### Lattice parameter a, elastic constant C44 and elastic constant C12 across crystals with the rock-salt structure

This brief covers 12 crystals with the rock-salt structure. The lattice parameter a, elastic constant C44 and elastic constant C12 in the table come from my WC calculations in SIESTA.

```
crystal,a (Å),C44 (GPa),C12 (GPa)
CdS,5.3958,29.2,51.50
SnO,5.0584,42.7,87.40
TiC,4.3066,177.6,124.82
LaS,5.8348,24.3,25.14
PbTe,6.4754,13.6,4.06
CdTe,5.9790,16.0,34.58
RbH,5.9461,6.3,3.24
ScN,4.4747,171.1,104.36
BN,3.4997,628.4,292.69
CdSe,5.6234,22.6,43.43
ZnO,4.2458,66.1,121.03
KH,5.6198,10.1,6.35
```

I see a tendency for a larger lattice parameter a to go with a lower elastic constant C12. It is not without exceptions. Compare CdTe with KH: CdTe has the larger lattice parameter a (5.9790 Å versus 5.6198 Å), but an elastic constant C12 (34.58 GPa) that is higher than that of KH (6.35 GPa). Of all entries, PbTe shows the largest lattice parameter a, 6.4754 Å. At the other end is BN, with 3.4997 Å.